# On the transverse speed of sound, lattice parameter a and formation energy of crystals of space group Pn-3m

The following table gathers calculated transverse speed of sound, lattice parameter a and formation energy for 6 crystals of space group Pn-3m. The calculations were performed in UPET at the PET-OMat-S level.

```
crystal   transverse speed of sound (km/s)   a (Å)  formation energy (eV/atom)
Hg3As2                                 0.5  6.5700                        0.29
Cd3Sb2                                 0.6  6.8596                        0.08
Mg3ZnSi2                               3.8  6.2572                       −0.07
Mg3CdGe2                               2.5  6.4691                       −0.18
Co2SiGe3                               2.6  5.5896                       −0.19
Co2Si3Ge                               3.4  5.4487                       −0.34
```

A larger lattice parameter a tends to go with a lower transverse speed of sound in this table. Compare Cd3Sb2 with Hg3As2: the lattice parameter a is larger for Cd3Sb2 (6.8596 Å, against 6.5700 Å), whereas the transverse speed of sound is higher (0.6 km/s, against 0.5 km/s). Of the crystals in the table, Mg3ZnSi2 has the highest transverse speed of sound, at 3.8 km/s, and Hg3As2 the lowest, at 0.5 km/s.